In this exercise we work with 12 crystals that contain phosphorus, whose band gaps were computed at the RPBE level in ABINIT. Structural relaxation was not part of these runs: it had been done before with PBE. Mean atomic masses need no calculation of this kind, since they follow from the formula.

| crystal | band gap (eV) | mean atomic mass (u) |
|---|---|---|
| MgSiP2 (I-42d) | 1.45 | 28.58 |
| Ag5PS4Cl2 (Amm2) | 1.43 | 64.12 |
| Al2AsP (P-4m2) | 1.34 | 39.96 |
| Ag5PS4ICl (Pm) | 1.31 | 71.74 |
| MgSnP2 (I-42d) | 1.30 | 51.24 |
| Ga2B3P2N3 (Cm) | 1.10 | 27.58 |
| Ga2AsP (P-4m2) | 0.92 | 61.34 |
| AlGaIn2As2P2 (Pm) | 0.44 | 67.27 |
| OsWP4 (Cm) | 0.00 | 82.99 |
| ReWP4 (Cm) | 0.00 | 82.32 |
| AlIn2SbP2 (I4mm) | 0.00 | 73.39 |
| GaIn2SbP2 (I4mm) | 0.00 | 80.51 |

Next, set mean atomic mass against band gap. On the whole, the crystals with a higher mean atomic mass are those with a smaller band gap. Compare Ag5PS4Cl2 with Ga2B3P2N3. With 64.12 u against 27.58 u, Ag5PS4Cl2 has the higher mean atomic mass, and still its band gap is larger: 1.43 eV against 1.10 eV.